The ionisation energy, surface energy and minimum direct gap of 10 films that contain tin follow, all computed in the unnamed code with r2SCAN+rVV10.

```json
[
  {"crystal": "HfSnO4(010)", "crystal structure": "Cmmm", "film": "6.9 Å", "ionisation energy (eV)": 7.9, "surface energy (J/m²)": 1.4, "minimum direct gap (eV)": 3.376},
  {"crystal": "CaSnO3(11-20)", "crystal structure": "R-3", "film": "5.5 Å", "ionisation energy (eV)": 6.3, "surface energy (J/m²)": 1.4, "minimum direct gap (eV)": 2.873},
  {"crystal": "Ca2SnO4(100)", "crystal structure": "Pbam", "film": "8.6 Å", "ionisation energy (eV)": 5.8, "surface energy (J/m²)": 2.0, "minimum direct gap (eV)": 2.069},
  {"crystal": "ZnSnAsP(010)", "crystal structure": "Cc", "film": "4.1 Å", "ionisation energy (eV)": 5.4, "surface energy (J/m²)": 0.7, "minimum direct gap (eV)": 1.564},
  {"crystal": "SnPb2Se3(11-20)", "crystal structure": "P-3m1", "film": "8.5 Å", "ionisation energy (eV)": 4.5, "surface energy (J/m²)": 0.4, "minimum direct gap (eV)": 1.180},
  {"crystal": "SnPbSeS(11-20)", "crystal structure": "R3m", "film": "6.4 Å", "ionisation energy (eV)": 4.3, "surface energy (J/m²)": 0.5, "minimum direct gap (eV)": 0.811},
  {"crystal": "Sn3PbO8(010)", "crystal structure": "Cmmm", "film": "10.4 Å", "ionisation energy (eV)": 7.5, "surface energy (J/m²)": 1.4, "minimum direct gap (eV)": 0.712},
  {"crystal": "SnPb2Te2Se(10-10)", "crystal structure": "P-3m1", "film": "15.7 Å", "ionisation energy (eV)": 4.5, "surface energy (J/m²)": 0.5, "minimum direct gap (eV)": 0.631},
  {"crystal": "Ba4CdHgSn2(10-10)", "crystal structure": "R-3m", "film": "3.5 Å", "ionisation energy (eV)": 2.6, "surface energy (J/m²)": 0.6, "minimum direct gap (eV)": 0.569},
  {"crystal": "BeCdSn2P4(100)", "crystal structure": "I-4", "film": "14.2 Å", "ionisation energy (eV)": 4.9, "surface energy (J/m²)": 1.2, "minimum direct gap (eV)": 0.310}
]
```

The surface energy is highest for Ca2SnO4(100), at 2.0 J/m², and lowest for SnPb2Se3(11-20), at 0.4 J/m². As a rule, where the ionisation energy is higher, the surface energy is higher too. Compare SnPb2Se3(11-20) with Ba4CdHgSn2(10-10): the ionisation energy of SnPb2Se3(11-20) is higher at 4.5 eV (against 2.6 eV), but its surface energy of 0.4 J/m² is lower than the 0.6 J/m² of Ba4CdHgSn2(10-10). The 4 crystals that contain oxygen have a mean surface energy of 1.5 J/m², the rest 0.7 J/m².